**Calculated minimum direct gap, shear modulus and elastic constant C13 for crystals that contain lead**

The 15 crystals that contain lead in the table come with their minimum direct gap, shear modulus and elastic constant C13. These are r2SCAN results from VASP 6.6.1.

| crystal | structure | minimum direct gap (eV) | shear modulus (GPa) | C13 (GPa) |
|---|---|---|---|---|
| TaAlPb2O6 | P4/mmm | 1.86 | 118.0 | 123 |
| TaPbNO2 | P4/mmm | 0.87 | 118.9 | 121 |
| LaAlPbO4 | I4mm | 2.77 | 55.9 | 121 |
| PbAs2O6 | P-31m | 3.32 | 62.7 | 69 |
| TaPbAsO6 | P312 | 1.97 | 49.6 | 67 |
| PbSb2O6 | P-31m | 2.93 | 48.5 | 62 |
| TiPbBi2O6 | R3 | 2.62 | 12.0 | 57 |
| BaPbO2 | P4/mmm | 0.94 | 42.3 | 50 |
| SnPb2S3 | P-3m1 | 0.28 | 32.8 | 44 |
| Pb6SeS5 | P-3m1 | 0.69 | 31.7 | 43 |
| SnPb2Se3 | P-3m1 | 0.28 | 30.4 | 39 |
| Pb3TeSeS | P3m1 | 0.84 | 28.4 | 38 |
| CdPb2Te3 | P-3m1 | 1.15 | 18.1 | 35 |
| KPb2PCl2 | P-6m2 | 0.81 | 15.9 | 23 |
| SnPbO3 | R-3 | 3.70 | 23.0 | 18 |

- TaAlPb2O6 has the highest elastic constant C13 here (123 GPa). SnPbO3 has the lowest (18 GPa).
- In this table, shear modulus and elastic constant C13 tend to rise together.
- An example against the trend: SnPb2Se3 has a shear modulus of 30.4 GPa, TiPbBi2O6 one of 12.0 GPa. The elastic constant C13 of SnPb2Se3 is 39 GPa, which is lower than 57 GPa for TiPbBi2O6.
- Averaged over the 3 crystals that contain tantalum, the elastic constant C13 is 104 GPa. For the rest it is 50 GPa.